Calculated change in volume per atom, distance to the site's neighbours and maximum gap near the Fermi level for arsenic-doped crystals

For 11 arsenic-doped crystals, change in volume per atom, distance to the site's neighbours and maximum gap near the Fermi level were calculated with PBE+D3(BJ) using VASP 6.6.1 and are tabulated below.

| crystal | crystal structure | defect | change in volume (%) | mean distance to neighbours (Å) | max. gap near the Fermi level (eV) |
|---|---|---|---|---|---|
| Sb2Se3 | R-3m | As-doped, cell of 35 atoms | −0.813 | 2.89 | 0.22 |
| HfO2 | CdI2 type | As-doped, cell of 27 atoms | 8.355 | 2.73 | 1.79 |
| HfSeS | P3m1 | As-doped, cell of 27 atoms | −0.939 | 2.65 | 0.21 |
| Li3LaSeC | P3m1 | As-doped, cell of 24 atoms | 0.256 | 2.58 | 1.38 |
| W2SeS3 | P-6m2 | As-doped, cell of 36 atoms | 0.024 | 2.54 | 0.52 |
| MoS2 | P6_3/mmc | As-doped, +3.6% biaxial strain in the (0001) plane, cell of 24 atoms | −1.162 | 2.54 | 0.21 |
| W4Se7S | P3m1 | As-doped, cell of 36 atoms | −0.308 | 2.54 | 0.40 |
| WS2 | P6_3/mmc | As-doped, cell of 24 atoms | −0.070 | 2.53 | 0.68 |
| Mo2SeS3 | P3m1 | As-doped, cell of 24 atoms | −0.401 | 2.53 | 0.52 |
| WMo3S8 | Pmm2 | As-doped, cell of 24 atoms | −0.316 | 2.53 | 0.53 |
| MoSe2 | P6_3/mmc | As-doped, cell of 24 atoms | −1.210 | 2.52 | 0.42 |

Where the maximum gap near the Fermi level is larger, the change in volume per atom is mostly larger as well. Compared with As-doped W4Se7S, As-doped Mo2SeS3 has the larger maximum gap near the Fermi level (0.52 eV against 0.40 eV), yet its change in volume per atom of −0.401 % is smaller than the −0.308 % of As-doped W4Se7S. As-doped MoSe2 and As-doped Sb2Se3 also depart from the tendency: the maximum gap near the Fermi level of As-doped MoSe2 is larger (0.42 eV against 0.22 eV), but its change in volume per atom is smaller (−1.210 % against −0.813 %). The mean maximum gap near the Fermi level is 0.44 eV among the 7 crystals that contain sulfur and 0.95 eV among the others.